# Films that contain bismuth compared by mean nearest-neighbour distance and surface energy

None of the values below were measured. The mean nearest-neighbour distance and surface energy of these 16 films that contain bismuth were calculated with SevenNet-l3i5 in SevenNet 0.13.0.

```
crystal         crystal structure    film  mean nearest-neighbour distance (Å)  surface energy (J/m²)
AlBiO3(11-20)                 R3c  10.8 Å                               1.9525                   1.05
AuBiO3(010)                  Ama2  19.8 Å                               2.0761                   0.46
InBiO3(100)                  Pnma   9.1 Å                               2.1639                   0.66
Bi2O3(100)                 P2_1/c  10.8 Å                               2.1912                   0.41
InNi2Bi(100)               Pmn2_1   4.1 Å                               2.5535                   0.43
NiBi(11-20)             NiAs type   6.2 Å                               2.6385                   0.73
Ni3Bi4(001)                  C2/m  16.6 Å                               2.6690                   0.39
AlGaBi2(11-20)               P3m1  11.2 Å                               2.7403                   0.30
CuBi2(101)                 I4/mcm   6.6 Å                               2.7462                   0.26
PdBi2(001)                   C2/m  22.4 Å                               2.8413                   0.27
MgSnBi2(11-20)                R3m   4.8 Å                               2.8931                   0.26
TlBiSeS(100)                 C2/m  15.1 Å                               2.9159                   0.12
Bi4Te3(11-20)                R-3m   4.4 Å                               3.0190                   0.22
K2BiSbTe4(010)               C2/m   4.5 Å                               3.0201                   0.11
Na3Bi(0001)              P6_3/mmc   4.8 Å                               3.1469                   0.21
NaBi(101)                  P4/mmm  14.1 Å                               3.3115                   0.23
```

Looking at surface energy alone, AlBiO3(11-20) leads with 1.05 J/m², and K2BiSbTe4(010) trails with 0.11 J/m². Where the surface energy is higher, the mean nearest-neighbour distance is mostly smaller.

The tendency has exceptions, among them NaBi(101) and TlBiSeS(100). Although the surface energy of NaBi(101) is higher, at 0.23 J/m² against 0.12 J/m², its mean nearest-neighbour distance is larger: 3.3115 Å against 2.9159 Å. On average, the surface energy comes to 0.65 J/m² for the 4 crystals that contain oxygen, and to 0.29 J/m² for the rest.